**Crystals of the Cu3Au type: formation energy and lattice parameter a**

The values of formation energy and lattice parameter a shown here for 19 crystals of the Cu3Au type were obtained from calculations with AM05, run in VASP 6.6.1.

```
crystal,formation energy (eV/atom),a (Å)
YPb3,-0.3388,4.812
YAl3,-0.4362,4.215
YPd3,-0.8377,4.056
YPt3,-0.9699,4.054
Ir3Pb,0.4661,3.988
AgPt3,0.0322,3.930
Ti3Mn,0.0996,3.929
ZnPt3,-0.3189,3.866
AlPt3,-0.7057,3.865
MnPt3,-0.3037,3.863
V3Ag,0.3480,3.820
CoPt3,-0.0564,3.819
AlIr3,-0.3162,3.815
V3Pd,0.0132,3.776
V3Zn,0.0663,3.735
ZrNi3,-0.4470,3.693
TiNi3,-0.4901,3.553
GaNi3,-0.3351,3.524
MnNi3,-0.0848,3.500
```

In formation energy, the table spans from YPt3, at -0.9699 eV/atom, up to Ir3Pb, at 0.4661 eV/atom. In this table, formation energy and lattice parameter a show no clear relation to each other.

Averaged over the 4 crystals that contain yttrium, the formation energy is -0.6456 eV/atom, while the remaining crystals average -0.1355 eV/atom. YPb3 and GaNi3 have nearly the same formation energy (-0.3388 eV/atom and -0.3351 eV/atom), yet their lattice parameters a differ clearly: 4.812 Å and 3.524 Å.